Crystals of space group P-6, elastic constant C12, shear modulus, volume per atom and elastic constant C33

This table lists the elastic constant C12, shear modulus, volume per atom and elastic constant C33 of 9 crystals of space group P-6, which I calculated with SevenNet-0 in SevenNet 0.13.0.

```
crystal       C12 (GPa)  shear modulus (GPa)  volume per atom (Å³)  C33 (GPa)
TaNbC2           261.05                 80.5                 12.25        487
TiTa2Nb2MoN6     230.83                 56.2                 11.46        424
TiTaVN3          223.14                 67.9                 10.77        510
HfTaVN3          198.40                 54.8                 11.35        538
ZrTaVN3          185.32                 58.0                 11.43        551
Ti3Pt3Si2Ge      162.60                 30.8                 15.50        187
Ti3V3Si2Ge       140.54                 51.7                 14.60        175
V3Ga3N8          107.84                 22.7                 13.54        211
NaY3TeSeS3        36.62                  4.9                 39.49         48
```

Of all the crystals here, NaY3TeSeS3 has the largest volume per atom (39.49 Å³) and TiTaVN3 the smallest volume per atom (10.77 Å³). On the whole, a higher elastic constant C33 goes with a smaller volume per atom in this table. Against this tendency, the volume per atom of ZrTaVN3 (11.43 Å³) is larger than that of TiTaVN3 (10.77 Å³), although ZrTaVN3 has a higher elastic constant C33 (551 GPa against 510 GPa). Along TiTaVN3 10.77 Å³, ZrTaVN3 11.43 Å³, HfTaVN3 11.35 Å³, where one element moves down its group, the volume per atom does not change in one direction. The mean volume per atom comes to 11.45 Å³ over the 5 crystals that contain tantalum, and to 20.78 Å³ over all others.